## Calculated Fermi velocity, density of states near the Fermi level and lattice parameter a of crystals with the zinc-blende structure

The following table gathers 8 crystals with the zinc-blende structure, together with their Fermi velocity, density of states near the Fermi level and lattice parameter a as calculated at the PBEsol level in GPAW. The column with the mean atomic mass is derived from the formula and does not come from the calculations.

| crystal | mean Fermi velocity (×10⁵ m/s) | DOS within 0.2 eV of the Fermi level (states/eV per atom) | mean atomic mass (u) | a (Å) |
|---|---|---|---|---|
| SnSb | 4.66 | 1.1 | 120 | 6.75 |
| NbP | 2.94 | 1.0 | 62 | 5.52 |
| SnAs | 4.84 | 1.0 | 97 | 6.33 |
| NiS | 5.31 | 1.0 | 45 | 4.97 |
| NiO | 2.60 | 0.9 | 37 | 4.41 |
| CoN | 4.99 | 0.7 | 36 | 4.21 |
| WC | 4.71 | 0.5 | 98 | 4.66 |
| TaC | 6.93 | 0.4 | 96 | 4.79 |

As for the density of states near the Fermi level, the two ends of the range are marked by SnSb with 1.1 states/eV per atom and by TaC with 0.4 states/eV per atom. On the whole, the lattice parameter a rises along with the density of states near the Fermi level: where the density of states near the Fermi level is higher, the lattice parameter a is usually larger too. Not every pair follows the trend. Compare NiO and TaC: the density of states near the Fermi level is 0.9 states/eV per atom for NiO and 0.4 states/eV per atom for TaC, while the lattice parameter a is 4.41 Å and 4.79 Å, so here the lattice parameter a is smaller for the crystal whose density of states near the Fermi level is higher.